Computed values for crystals that contain indium: minimum direct gaps

The following table contains the minimum direct gaps of 15 crystals that contain indium. None of the values are measured. They were obtained from calculations with G0W0@LDA in ABINIT. Before these calculations, the structures had been relaxed with PBE. While the other quantities were calculated, the mean atomic mass is obtained simply from the formula.

```
crystal    structure  minimum direct gap (eV)  mean atomic mass (u)
InAlSb2        P-4m2                    0.728                 96.33
InP         wurtzite                    1.021                 72.90
GaInAsP         Pmm2                    0.403                 72.61
GaInP2         P-4m2                    1.315                 61.62
GaInP2          P3m1                    1.041                 61.62
GaInN2          P3m1                    0.815                 53.14
AlInP2           R3m                    2.061                 50.94
AlInP2         P-4m2                    2.181                 50.94
AlIn2N3        P-3m1                    1.757                 49.77
Ga2InN3        P-3m1                    1.862                 49.38
YScInN3         P3m1                    3.054                 48.45
ScInN2        P4/mmm                    1.357                 46.95
Sc2InN3        P-3m1                    3.259                 41.13
InBN2           P3m1                    1.612                 38.41
Be2InN2Cl      P-6m2                    2.510                 32.72
```

The minimum direct gap ranges from 0.403 eV for GaInAsP to 3.259 eV for Sc2InN3. In general, the mean atomic mass is lower where the minimum direct gap is larger, with some exceptions. A case that does not fit is that of AlInP2 (P-4m2) and ScInN2. The minimum direct gap is 2.181 eV for AlInP2 (P-4m2) and 1.357 eV for ScInN2, and the mean atomic mass is 50.94 u and 46.95 u, so the crystal with the larger minimum direct gap here has the higher mean atomic mass.